We report the elastic constant C12, elastic constant C13, elastic constant C33 and shear modulus of 18 crystals that contain boron. All values were obtained from PET-OMAD-S calculations performed with UPET 0.3.1.

\begin{tabular}{lrrrrr}
\hline
crystal & structure & C12 (GPa) & C13 (GPa) & C33 (GPa) & shear modulus (GPa) \\
\hline
GaInB2N4 & P3m1 & 200 & 110.81 & 612.30 & 78 \\
B2PN & R3m & 92 & 103.07 & 611.13 & 174 \\
NbVBC & R3m & 155 & 167.47 & 411.52 & 154 \\
TaNb2WB4 & R3m & 125 & 159.96 & 399.29 & 152 \\
Hf3TiB8 & P6/mmm & 49 & 124.79 & 363.11 & 213 \\
ScNbB4 & P6/mmm & 59 & 109.97 & 337.79 & 203 \\
Hf2BC & R-3m & 120 & 131.25 & 316.26 & 122 \\
B2SbAs & R3m & 57 & 47.83 & 256.03 & 83 \\
LaNi2B2C & I4/mmm & 125 & 110.44 & 251.81 & 52 \\
Ti3SiB2 & P6\_3/mmc & 110 & 119.40 & 243.91 & 70 \\
InB2SbP2 & P3m1 & 54 & 53.96 & 220.10 & 48 \\
LaB2C2 & P4/mbm & 163 & 66.12 & 197.36 & 107 \\
SrTiB4C4 & P4/m & 210 & 39.78 & 178.27 & 100 \\
Al3BAs4 & R3m & 50 & 41.44 & 165.87 & 40 \\
Ga2BSbAs2 & P3m1 & 42 & 36.14 & 156.27 & 44 \\
Al6GaBP8 & P-42m & 67 & 64.52 & 134.22 & 49 \\
GaIn2BAs4 & I-4 & 52 & 52.60 & 96.86 & 37 \\
BPSe4 & I-4 & 2 & 26.81 & 44.58 & 17 \\
\hline
\end{tabular}

The shear modulus ranges from 17 GPa for BPSe4 to 213 GPa for Hf3TiB8. The shear modulus generally follows the elastic constant C33, being higher in crystals whose elastic constant C33 is higher. A counterexample is given by GaInB2N4 and ScNbB4. With an elastic constant C33 of 612.30 GPa, GaInB2N4 exceeds ScNbB4 (337.79 GPa) in this respect, but its shear modulus, 78 GPa, is lower than the 203 GPa found for ScNbB4. Another deviation is found for LaNi2B2C relative to SrTiB4C4. Despite a higher elastic constant C33 (251.81 GPa versus 178.27 GPa), LaNi2B2C has a shear modulus of 52 GPa, which is lower than the 100 GPa obtained for SrTiB4C4. GaInB2N4 and B2PN are almost identical in elastic constant C33, with 612.30 GPa and 611.13 GPa, but differ markedly in shear modulus: 78 GPa against 174 GPa.